### Crystals that contain tantalum: formation energy, mean nearest-neighbour distance and density

The table lists the formation energy, mean nearest-neighbour distance and density of 14 crystals that contain tantalum, calculated with PET-OMAD-S in UPET 0.3.1.

| crystal | formation energy (eV/atom) | mean nearest-neighbour distance (Å) | density (g/cm³) |
|---|---|---|---|
| Ta3In5 (Im-3m) | 0.430 | 2.9479 | 11.757 |
| TaW14Mo (I-42m) | 0.090 | 2.5842 | 18.452 |
| TaV3 (Fm-3m) | 0.040 | 2.6388 | 9.796 |
| Ta6SnSb (F4_132) | −0.122 | 2.7004 | 15.253 |
| Ta5Sb4 (I4/m) | −0.203 | 2.7902 | 12.507 |
| Ta4Si3Ge (Pmmm) | −0.249 | 2.5775 | 11.672 |
| TaNbRu2 (P4/mmm) | −0.258 | 2.6918 | 12.701 |
| Hf2TaNbSi4 (Pmmm) | −0.429 | 2.6113 | 9.456 |
| TaNbP2 (P-6) | −0.434 | 2.4211 | 7.947 |
| HfTi2TaSi4 (Pmmm) | −0.501 | 2.6034 | 7.705 |
| Zr2HfTaSi4 (Pmmm) | −0.517 | 2.6623 | 8.048 |
| TiTaWC3 (P3m1) | −0.547 | 2.1704 | 11.989 |
| TaVN2 (P321) | −1.235 | 2.0031 | 10.502 |
| Zr2TaNb2N5 (R3m) | −1.485 | 2.2039 | 9.377 |

At 2.9479 Å, the mean nearest-neighbour distance of Ta3In5 is the largest in the table. At 2.0031 Å, that of TaVN2 is the smallest. Crystals with a larger mean nearest-neighbour distance mostly have a higher formation energy as well. Compare TaNbRu2 and TaW14Mo: the mean nearest-neighbour distance of TaNbRu2 is larger (2.6918 Å against 2.5842 Å), but its formation energy is lower (−0.258 eV/atom against 0.090 eV/atom). TiTaWC3 (2.1704 Å) and Zr2TaNb2N5 (2.2039 Å) hardly differ in mean nearest-neighbour distance, but their formation energy is −0.547 eV/atom and −1.485 eV/atom.